Calculated surface energy, density of states near the Fermi level, mean nearest-neighbour distance and work function of films that contain molybdenum

The table lists the surface energy, density of states near the Fermi level, mean nearest-neighbour distance and work function of 13 films that contain molybdenum, calculated with PBE in VASP.

```json
[
  {"crystal": "TaMoO4(001)", "crystal structure": "P2_1/c", "film": "5.0 Å", "surface energy (J/m²)": 1.231, "DOS within 0.2 eV of the Fermi level (states/eV per atom)": 0.53, "mean nearest-neighbour distance (Å)": 1.9235, "work function (eV)": 5.076},
  {"crystal": "TiMoN(100)", "crystal structure": "I-4m2", "film": "8.5 Å", "surface energy (J/m²)": 1.782, "DOS within 0.2 eV of the Fermi level (states/eV per atom)": 0.75, "mean nearest-neighbour distance (Å)": 2.0510, "work function (eV)": 3.721},
  {"crystal": "W3Mo(0001)", "crystal structure": "R-3m", "film": "3.7 Å", "surface energy (J/m²)": 3.354, "DOS within 0.2 eV of the Fermi level (states/eV per atom)": 1.06, "mean nearest-neighbour distance (Å)": 2.4768, "work function (eV)": 4.035},
  {"crystal": "Mo2AsP(100)", "crystal structure": "Pmn2_1", "film": "5.0 Å", "surface energy (J/m²)": 1.655, "DOS within 0.2 eV of the Fermi level (states/eV per atom)": 0.56, "mean nearest-neighbour distance (Å)": 2.4316, "work function (eV)": 4.571},
  {"crystal": "NbWMo(100)", "crystal structure": "Fmm2", "film": "8.0 Å", "surface energy (J/m²)": 3.259, "DOS within 0.2 eV of the Fermi level (states/eV per atom)": 1.03, "mean nearest-neighbour distance (Å)": 2.5986, "work function (eV)": 4.025},
  {"crystal": "TiMoN2(10-10)", "crystal structure": "P-3m1", "film": "9.9 Å", "surface energy (J/m²)": 1.853, "DOS within 0.2 eV of the Fermi level (states/eV per atom)": 0.44, "mean nearest-neighbour distance (Å)": 2.0899, "work function (eV)": 4.170},
  {"crystal": "WMo3(0001)", "crystal structure": "R-3m", "film": "5.5 Å", "surface energy (J/m²)": 3.175, "DOS within 0.2 eV of the Fermi level (states/eV per atom)": 1.11, "mean nearest-neighbour distance (Å)": 2.5347, "work function (eV)": 4.048},
  {"crystal": "IrMo(110)", "crystal structure": "Pmma", "film": "7.1 Å", "surface energy (J/m²)": 3.107, "DOS within 0.2 eV of the Fermi level (states/eV per atom)": 1.10, "mean nearest-neighbour distance (Å)": 2.5943, "work function (eV)": 4.508},
  {"crystal": "CoMo2S4(001)", "crystal structure": "C2/m", "film": "16.1 Å", "surface energy (J/m²)": 1.899, "DOS within 0.2 eV of the Fermi level (states/eV per atom)": 0.60, "mean nearest-neighbour distance (Å)": 2.2822, "work function (eV)": 5.020},
  {"crystal": "FeNiPtMo(110)", "crystal structure": "P4mm", "film": "5.7 Å", "surface energy (J/m²)": 2.351, "DOS within 0.2 eV of the Fermi level (states/eV per atom)": 1.02, "mean nearest-neighbour distance (Å)": 2.5351, "work function (eV)": 4.643},
  {"crystal": "WMoSi4(100)", "crystal structure": "C2/m", "film": "4.1 Å", "surface energy (J/m²)": 2.205, "DOS within 0.2 eV of the Fermi level (states/eV per atom)": 0.77, "mean nearest-neighbour distance (Å)": 2.5229, "work function (eV)": 4.710},
  {"crystal": "MoP(11-20)", "crystal structure": "WC type", "film": "4.9 Å", "surface energy (J/m²)": 2.182, "DOS within 0.2 eV of the Fermi level (states/eV per atom)": 0.39, "mean nearest-neighbour distance (Å)": 2.4115, "work function (eV)": 4.736},
  {"crystal": "Nb2Mo3(100)", "crystal structure": "C2/m", "film": "19.6 Å", "surface energy (J/m²)": 2.858, "DOS within 0.2 eV of the Fermi level (states/eV per atom)": 0.65, "mean nearest-neighbour distance (Å)": 2.6880, "work function (eV)": 3.993}
]
```

In most pairs of crystals, the one whose mean nearest-neighbour distance is larger also has the higher surface energy. Nb2Mo3(100) has a larger mean nearest-neighbour distance than W3Mo(0001) (2.6880 Å against 2.4768 Å), yet its surface energy is lower, at 2.858 J/m² against 3.354 J/m².

The mean nearest-neighbour distance is largest for Nb2Mo3(100), with 2.6880 Å, and smallest for TaMoO4(001), with 1.9235 Å. WMo3(0001) and WMoSi4(100) have nearly the same mean nearest-neighbour distance (2.5347 Å and 2.5229 Å) but clearly different values of the surface energy, at 3.175 J/m² and 2.205 J/m².